Calculations with SevenNet-0 in SevenNet yield the surface energy and mean nearest-neighbour distance for 16 films that contain phosphorus. These values make up the table.

| crystal | crystal structure | film | surface energy (J/m²) | mean nearest-neighbour distance (Å) |
|---|---|---|---|---|
| In5AsP2N2(100) | I-4m2 | 7.9 Å | 0.5 | 2.3243 |
| CsMn2P2(101) | I4/mmm | 3.7 Å | 0.8 | 2.4445 |
| AlGaPN(11-20) | P3m1 | 8.9 Å | 0.4 | 1.9923 |
| AlGaIn3P5(010) | Imm2 | 8.1 Å | 0.6 | 2.4374 |
| Mg3P2(11-20) | P-3m1 | 12.4 Å | 0.8 | 2.5621 |
| ZnGeAsP(11-20) | R3m | 8.0 Å | 0.4 | 2.3998 |
| Mo2AsP(100) | Pmn2_1 | 9.8 Å | 1.2 | 2.4356 |
| Ga3InP4(11-20) | P3m1 | 9.9 Å | 0.6 | 2.3805 |
| MoP(11-20) | WC type | 9.7 Å | 1.5 | 2.4167 |
| ZrRuP(001) | Pnma | 7.3 Å | 1.6 | 2.4597 |
| Cs2TiPCl(11-20) | P-6m2 | 8.5 Å | -0.2 | 3.0315 |
| Al4SbAs2P(010) | Cm | 8.1 Å | 0.5 | 2.4167 |
| Ga2SbP(11-20) | R3m | 6.2 Å | 0.4 | 2.4317 |
| BaFe2AsP(100) | I4mm | 3.8 Å | 0.9 | 2.3870 |
| GaP(110) | zinc blende | 13.6 Å | 0.7 | 2.3590 |
| AlGa3AsP3(11-20) | R3m | 7.8 Å | 0.7 | 2.3558 |

No clear trend links the surface energy to the mean nearest-neighbour distance here.